Calculated values of effective hole mass and band gap for 9 crystals that contain indium are collected in the table. The calculations used mBJ in VASP. The crystal structures were relaxed beforehand with another method, r2SCAN. The mean atomic mass needs no calculation of the crystal, since the formula fixes it.

\begin{tabular}{lrrr}
\hline
crystal & hole mass (mₑ) & band gap (eV) & mean atomic mass (u) \\
\hline
Sc4AlInN6 (C2/m) & 0.6 & 1.92 & 33.8 \\
InPO4 (Cmmm) & 1.9 & 3.02 & 35.0 \\
Sc2AlInN4 (Cmmm) & 0.4 & 1.89 & 36.0 \\
InAsS4 (I-4) & 1.2 & 2.86 & 53.0 \\
AlIn3N4 (Pm) & 0.5 & 1.38 & 53.4 \\
ScIn3N4 (Pm) & 0.6 & 1.73 & 55.7 \\
In2SeS (Pmn2\_1) & 0.7 & 1.88 & 85.2 \\
KNaIn2Te4 (I422) & 0.7 & 1.52 & 100.3 \\
GaIn4Sb5 (I-4) & 0.1 & 0.37 & 113.8 \\
\hline
\end{tabular}

A tendency is clear: where the band gap is larger, the effective hole mass is mostly larger too. Sc2AlInN4 runs against this: its band gap is larger than that of KNaIn2Te4 (1.89 eV against 1.52 eV), yet its effective hole mass, 0.4 mₑ, is smaller than the 0.7 mₑ of KNaIn2Te4. In Sc4AlInN6 versus In2SeS the tendency breaks down too. Although Sc4AlInN6 has the larger band gap, at 1.92 eV against 1.88 eV, the effective hole mass of Sc4AlInN6 (0.6 mₑ) is smaller than that of In2SeS (0.7 mₑ). Looking at the effective hole mass alone, the range runs from 0.1 mₑ for GaIn4Sb5 to 1.9 mₑ for InPO4.